# The maximum atomic spin moment and band gap on the k-point mesh of crystals that contain strontium

For 7 crystals that contain strontium we list here the maximum atomic spin moment and band gap on the k-point mesh, which were obtained from calculations with r2SCAN, carried out in VASP 6.6.1. The crystal structures used here had been relaxed beforehand with PBE+U. Gaps under 0.1 eV are given as zero. The mean atomic mass is listed alongside the calculated values, although it follows simply from the composition given by the formula.

| crystal | structure | max. spin moment of an atom (μB) | mean atomic mass (u) | gap on the k-point mesh (eV) |
|---|---|---|---|---|
| SrFePO5 | C2 | 3.91 | 32 | 1.50 |
| RbSrFeO3 | Cmce | 3.86 | 46 | 2.53 |
| Ba3Sr2V4O15 | P-3m1 | 0.00 | 43 | 1.54 |
| BaSr3Mn4O12 | P-6m2 | 2.76 | 41 | 2.14 |
| SrV3B4O12 | C2 | 1.77 | 24 | 0.00 |
| Sr5V3Fe2O14 | P-3m1 | 3.63 | 39 | 0.00 |
| Sr2CaCr2O6 | I4/mmm | 2.81 | 38 | 0.00 |

Among the 3 crystals that contain vanadium, the band gap on the k-point mesh is 0.51 eV on average, while the remaining crystals give a mean of 1.54 eV. A tendency can be seen between the two properties, in that a larger band gap on the k-point mesh usually comes with a higher mean atomic mass. A departure from this tendency is seen for SrFePO5 and Sr5V3Fe2O14. Of the two, SrFePO5 has the larger band gap on the k-point mesh, 1.50 eV compared with 0.00 eV, whereas its mean atomic mass, 32 u, is lower than the 39 u of Sr5V3Fe2O14.